Computed Drude plasma energy, density of states near the Fermi level and product of resistivity and mean free path for crystals that contain silicon

The table below lists the Drude plasma energy, density of states near the Fermi level and product of resistivity and mean free path of 7 crystals that contain silicon, all calculated with r2SCAN in the unnamed plane-wave code. The geometries used throughout were relaxed beforehand with PBEsol, a different method from the one used for the properties.

```
crystal             Drude plasma energy (eV)  DOS within 0.2 eV of the Fermi level (states/eV per atom)  resistivity × mean free path (×10⁻¹⁶ Ω m²)
CoSi2 (fluorite)                       6.560                                                      0.319                                       9.309
TiSi2 (Fddd)                           5.372                                                      0.339                                      12.086
CdCuSi (P6_3/mmc)                      8.325                                                      0.363                                       7.991
CoRuSi2 (P4/mmm)                       4.398                                                      0.423                                      13.030
CoNiSi2 (P4/mmm)                       5.349                                                      0.471                                       9.338
TiPdSi (P4/nmm)                        5.098                                                      0.666                                       9.756
Ir3Si (Cu3Au type)                     4.949                                                      0.940                                       8.574
```

Ir3Si has the highest density of states near the Fermi level in the table, at 0.940 states/eV per atom, and CoSi2 has the lowest density of states near the Fermi level, at 0.319 states/eV per atom. On the whole, the Drude plasma energy falls as the density of states near the Fermi level rises. TiPdSi and CoRuSi2 run against this pattern. TiPdSi has the higher density of states near the Fermi level (0.666 states/eV per atom vs. 0.423 states/eV per atom), and still its Drude plasma energy, 5.098 eV, is higher than the 4.398 eV found for CoRuSi2.